## Computed volume per atom and density, crystals of space group Imm2

This table holds volume per atom and density of 11 crystals of space group Imm2, each computed with RPBE using SIESTA.

```
crystal,volume per atom (Å³),density (g/cm³)
GaIn2Sb2As,33.51,5.10
In3As2P,29.85,4.87
In3AsP2,28.72,4.64
Ga3SbP2,24.72,4.40
NiIrRuSi6,15.01,6.40
CoNiRuSi6,14.06,5.08
FeNiRuSi6,13.99,5.06
Zr3HfTiN5,11.83,8.00
YAlGaN3,11.46,5.50
ZrHfTi3N5,10.87,7.38
VMoN2,9.61,7.56
```

- The density ranges from 4.40 g/cm³ for Ga3SbP2 to 8.00 g/cm³ for Zr3HfTiN5.
- As a rule, though not without exceptions, a crystal with a higher density has a smaller volume per atom.
- The comparison between GaIn2Sb2As and Ga3SbP2 breaks the pattern. The density is 5.10 g/cm³ for GaIn2Sb2As and 4.40 g/cm³ for Ga3SbP2, but the volume per atom of GaIn2Sb2As, 33.51 Å³, is larger than the 24.72 Å³ found for Ga3SbP2.
- Although the atoms of GaIn2Sb2As take up more room than those of Ga3SbP2, their mean mass of 103 u against 65 u more than makes up for it. Since density is mean atomic mass divided by volume per atom, that is the full reason GaIn2Sb2As is denser.
- NiIrRuSi6 against FeNiRuSi6 breaks the tendency too. The density of NiIrRuSi6 is higher (6.40 g/cm³ vs. 5.06 g/cm³), but its volume per atom, 15.01 Å³, is larger than the 13.99 Å³ of FeNiRuSi6.
- The higher density of NiIrRuSi6 comes entirely from heavier atoms (58 u on average, against 43 u for FeNiRuSi6). Its volume per atom is larger, which works the other way but not by enough.
- GaIn2Sb2As (density 5.10 g/cm³, volume per atom 33.51 Å³) and CoNiRuSi6 (density 5.08 g/cm³, volume per atom 14.06 Å³) match in density but not in volume per atom.

Calculations like these leave open whether each crystal can be made. A few have never existed outside of paper.